Here we look at 11 crystals that contain germanium. Their mean nearest-neighbour distance, formation energy, density and minimum direct gap were calculated in VASP 6.6.1 with optB86b-vdW, and the table below shows the results.

| crystal | structure | mean nearest-neighbour distance (Å) | formation energy (eV/atom) | density (g/cm³) | minimum direct gap (eV) |
|---|---|---|---|---|---|
| SiGe | wurtzite | 2.4198 | 0.05 | 3.814 | 0.4 |
| SiGe | Imm2 | 2.3909 | 0.02 | 3.812 | 1.1 |
| SiGe3 | R3m | 2.4258 | 0.02 | 4.562 | 0.3 |
| HgGeS | P3m1 | 2.7910 | −0.23 | 6.635 | 1.4 |
| Li2GeN2 | I4/mmm | 1.8481 | −0.23 | 2.615 | 2.2 |
| MgGeAs2 | I-42d | 2.5091 | −0.26 | 4.053 | 0.6 |
| Ge4TeSeS2 | Pm | 2.5468 | −0.28 | 4.987 | 0.7 |
| Ge2As2O | Cmc2_1 | 2.0917 | −0.39 | 4.911 | 0.8 |
| TiGeO3 | cubic perovskite | 2.0929 | −2.24 | 4.844 | 2.2 |
| Zr2SiGeO8 | Cmm2 | 1.8865 | −2.87 | 5.274 | 2.5 |
| Hf2SiGeO8 | Cmm2 | 1.8838 | −2.95 | 7.632 | 2.6 |

Crystals with a higher formation energy tend to have a lower density. You can see an exception in HgGeS and TiGeO3: HgGeS has the higher formation energy of the two, −0.23 eV/atom compared with −2.24 eV/atom, and still its density (6.635 g/cm³) is higher than that of TiGeO3 (4.844 g/cm³). Averaged over the 4 crystals that contain oxygen, the density comes to 5.665 g/cm³, compared with 4.354 g/cm³ for the rest of the table. The density is highest for Hf2SiGeO8, at 7.632 g/cm³, and lowest for Li2GeN2, at 2.615 g/cm³.